## Calculated values of ionisation energy and minimum direct gap, sheets that contain selenium

The table lists the ionisation energy and minimum direct gap of 14 sheets that contain selenium, calculated with PBE+D3(BJ) in the unnamed plane-wave code.

```
crystal	form	ionisation energy (eV)	minimum direct gap (eV)
Zr3HfSe8	2 layers	5.493	0.3
ZrTiSnSe6	single layer	5.565	0.5
TiPtSnSe6	3 layers	5.371	0.5
ZrSeS	single layer	5.778	0.6
Hf3Se5S	2 layers	5.520	0.7
GeSn2Se6	single layer	5.816	0.8
SnSeS	5 layers	6.068	0.9
As2Se3	single layer	5.140	0.9
HfPt2Se6	single layer	5.152	1.0
HfSn2SeS5	single layer	6.101	1.0
Zr2HfSe6	3 layers	5.462	1.1
PtSnSe4	single layer	5.424	1.3
AgBiP2Se6	4 layers	5.411	1.4
GeAsSe	3 layers	5.522	1.6
```

- The ionisation energy ranges from 5.140 eV for As2Se3 to 6.101 eV for HfSn2SeS5.
- Sorting by minimum direct gap does not produce any recognizable order in the ionisation energy.
- Averaged over the 4 crystals that contain sulfur, the ionisation energy is 5.867 eV. For the rest of the table the mean is 5.436 eV.